Computed change in volume per atom and distance to the site's neighbours of point defects in crystals that contain selenium

For 15 point defects in crystals that contain selenium, I calculated the change in volume per atom and distance to the site's neighbours with PET-OMat-S+D3(BJ), using UPET 0.3.1. The values are collected below.

```json
[
  {"crystal": "NbSeSBr2", "crystal structure": "C2/m", "defect": "P-doped, cell of 30 atoms", "change in volume (%)": -0.4, "mean distance to neighbours (Å)": 2.204},
  {"crystal": "WSeS", "crystal structure": "P-6m2", "defect": "25% V", "change in volume (%)": -1.3, "mean distance to neighbours (Å)": 2.409},
  {"crystal": "InAgSe2", "crystal structure": "I-42d", "defect": "Sn-doped, cell of 32 atoms", "change in volume (%)": 0.4, "mean distance to neighbours (Å)": 2.622},
  {"crystal": "Al4TeSe2S", "crystal structure": "P3m1", "defect": "6.25% Sn, +0.75% biaxial strain in the (0001) plane", "change in volume (%)": 0.3, "mean distance to neighbours (Å)": 2.656},
  {"crystal": "BiSeI", "crystal structure": "Pnma", "defect": "S-doped, cell of 24 atoms", "change in volume (%)": -2.0, "mean distance to neighbours (Å)": 2.706},
  {"crystal": "Al2Se2BrCl", "crystal structure": "Pmm2", "defect": "6.25% Sb, −1.2% biaxial strain in the (001) plane", "change in volume (%)": 0.9, "mean distance to neighbours (Å)": 2.707},
  {"crystal": "MoSe2", "crystal structure": "P6_3/mmc", "defect": "Sb-doped, cell of 24 atoms", "change in volume (%)": 3.4, "mean distance to neighbours (Å)": 2.716},
  {"crystal": "Mo2TeSe3", "crystal structure": "P3m1", "defect": "Sb-doped, −1.5% biaxial strain in the (0001) plane, cell of 24 atoms", "change in volume (%)": 0.8, "mean distance to neighbours (Å)": 2.736},
  {"crystal": "BiSbTeSe2", "crystal structure": "R3m", "defect": "As-doped, cell of 35 atoms", "change in volume (%)": -1.7, "mean distance to neighbours (Å)": 2.744},
  {"crystal": "MoTeSe", "crystal structure": "P-6m2", "defect": "Sb-doped, cell of 24 atoms", "change in volume (%)": -0.5, "mean distance to neighbours (Å)": 2.751},
  {"crystal": "ZrHfSe2S2", "crystal structure": "P3m1", "defect": "Br-doped, +2.4% biaxial strain in the (0001) plane, cell of 24 atoms", "change in volume (%)": 0.4, "mean distance to neighbours (Å)": 2.796},
  {"crystal": "BiAsTe2Se", "crystal structure": "R3m", "defect": "25% P", "change in volume (%)": -1.9, "mean distance to neighbours (Å)": 2.836},
  {"crystal": "Bi2Se3", "crystal structure": "R-3m", "defect": "Ca-doped, cell of 35 atoms", "change in volume (%)": -0.7, "mean distance to neighbours (Å)": 2.946},
  {"crystal": "BiSbSe2I2", "crystal structure": "Pmn2_1", "defect": "Te-doped, cell of 24 atoms", "change in volume (%)": 1.5, "mean distance to neighbours (Å)": 2.948},
  {"crystal": "BiSb3Te5Se", "crystal structure": "R3m", "defect": "Sn-doped, cell of 40 atoms", "change in volume (%)": -0.7, "mean distance to neighbours (Å)": 3.101}
]
```

S-doped BiSeI shows the smallest change in volume per atom (−2.0 %), and Sb-doped MoSe2 the largest (3.4 %). The change in volume per atom does not follow the distance to the site's neighbours in any recognisable pattern here. For S-doped BiSeI the distance to the site's neighbours is 2.706 Å, and for Al2Se2BrCl with 6.25% Sb it is 2.707 Å, so the two are close. Their changes in volume per atom, however, are −2.0 % and 0.9 %. A mean change in volume per atom of 1.2 % is found for the 3 crystals that contain molybdenum, compared with −0.4 % for the remainder.